We calculated the Poisson's ratio, lattice parameter c and shear modulus of 9 crystals of space group P1 that contain arsenic with PET-OMat-S+D3(BJ), using UPET 0.3.1. The values are collected below.

\begin{tabular}{lrrr}
\hline
crystal & Poisson's ratio & c (Å) & shear modulus (GPa) \\
\hline
Al12BiSb2As3P6 & 0.29 & 8.997 & 35.59 \\
AlGaInAs3 & 0.28 & 7.125 & 32.67 \\
Al7Sb3As3P & 0.27 & 7.153 & 35.66 \\
ZnCdAsPS6 & 0.27 & 6.844 & 15.85 \\
Al5Ga3Sb7As & 0.27 & 8.614 & 29.68 \\
Ga4InAs2P3 & 0.26 & 6.886 & 40.01 \\
Ga12BiSb2As3P6 & 0.26 & 9.006 & 36.61 \\
Ga5Sb3AsP & 0.25 & 7.233 & 34.75 \\
Ga5SbAsP3 & 0.24 & 6.891 & 43.31 \\
\hline
\end{tabular}

- Knowing the lattice parameter c of a crystal in this table says little about its Poisson's ratio.
- Averaged over the 6 crystals that contain antimony, the lattice parameter c is 7.982 Å. For the rest it is 6.952 Å.
- At the two ends of the lattice parameter c range are Ga12BiSb2As3P6, with 9.006 Å, and ZnCdAsPS6, with 6.844 Å.